**Crystals that contain tellurium compared by density and volume per atom**

Using CP2K and PBE, the density and volume per atom were calculated for 11 crystals that contain tellurium, as listed in the table below. Unlike the other columns, the mean atomic mass is not computed but simply read off from the formula.

\begin{tabular}{lrrr}
\hline
crystal & mean atomic mass (u) & density (g/cm³) & volume per atom (Å³) \\
\hline
Zr2TeSO2 (P2\_1) & 62.35 & 5.92 & 17.48 \\
W4BTe (I-4m2) & 145.63 & 13.75 & 17.59 \\
IrTeSe (Cm) & 132.93 & 9.75 & 22.64 \\
HfPt2TeSe3S2 (Cm) & 110.81 & 7.26 & 25.36 \\
NbTeS (F-43m) & 84.19 & 5.48 & 25.49 \\
Sr2TeO (P4/mmm) & 79.71 & 4.43 & 29.85 \\
Sn3Te2S (I4/mmm) & 107.23 & 5.77 & 30.85 \\
Pb4Te3S (Pm-3m) & 155.46 & 7.64 & 33.77 \\
ZrSnTeS3 (P2\_1) & 72.29 & 3.52 & 34.05 \\
Cs2TeCl6 (Fm-3m) & 67.35 & 3.17 & 35.26 \\
LiY3Te2S3 (P-62m) & 69.45 & 2.97 & 38.88 \\
\hline
\end{tabular}

In general, where the density is higher, the volume per atom is smaller, with some exceptions. Pb4Te3S does not fit this tendency. Its density is higher than that of NbTeS (7.64 g/cm³ against 5.48 g/cm³), yet its volume per atom is larger (33.77 Å³ against 25.49 Å³). Compared with NbTeS, Pb4Te3S has more volume per atom, yet it is denser. That is because its atoms weigh more on average, 155.46 u against 84.19 u. Density is mean atomic mass over volume per atom, and here the mass term wins. IrTeSe and Zr2TeSO2 are a further exception. IrTeSe has the higher density (9.75 g/cm³ against 5.92 g/cm³), yet its volume per atom is larger (22.64 Å³ against 17.48 Å³). The atoms in IrTeSe are heavier on average than those in Zr2TeSO2, with 132.93 u against 62.35 u. That is why IrTeSe ends up denser despite its larger volume per atom, since density is mean atomic mass over volume per atom. The largest volume per atom belongs to LiY3Te2S3, and the smallest to Zr2TeSO2.